Computed density and minimum direct gap for crystals of space group C2/m

Using CP2K 2026.2 at the LDA level, I obtained the density and minimum direct gap for 18 crystals of space group C2/m, as tabulated below. Note on the mass column: these values follow from the formulas and were not computed.

| crystal | mean atomic mass (u) | density (g/cm³) | minimum direct gap (eV) |
|---|---|---|---|
| Pb5Te3Se2 | 157.67 | 8.7 | 0.25 |
| GeSnBi4Te8 | 146.29 | 7.7 | 0.29 |
| Si3Sn2 | 64.33 | 4.4 | 0.33 |
| SiGe7 | 67.06 | 5.2 | 0.36 |
| Sc6AlInN8 | 32.72 | 5.0 | 0.43 |
| AlIn3Cu4O8 | 47.10 | 6.3 | 0.71 |
| La2Sc2InN5 | 55.26 | 6.6 | 0.78 |
| B2PN | 16.65 | 2.3 | 0.99 |
| CdSn3O4 | 66.57 | 7.1 | 1.10 |
| NaBiO3 | 55.99 | 6.3 | 1.18 |
| Sc4GaN5 | 31.96 | 5.0 | 1.18 |
| Y2ScGaN4 | 43.56 | 6.0 | 1.21 |
| Y2ScAl2N5 | 34.68 | 5.0 | 1.35 |
| Sc2AlInN4 | 35.97 | 5.6 | 1.79 |
| Sn2OF2 | 58.28 | 5.6 | 2.31 |
| Y2C3N6 | 27.08 | 3.7 | 2.49 |
| GaB2N3 | 22.23 | 3.6 | 2.51 |
| Sc2O3 | 27.58 | 4.0 | 3.88 |

Crystals with a higher mean atomic mass tend to have a smaller minimum direct gap. An exception: Sn2OF2 has a higher mean atomic mass than Sc6AlInN8 (58.28 u against 32.72 u), yet its minimum direct gap of 2.31 eV is larger than the 0.43 eV of Sc6AlInN8. Of all entries, Sc2O3 has the largest minimum direct gap (3.88 eV) and Pb5Te3Se2 the smallest (0.25 eV).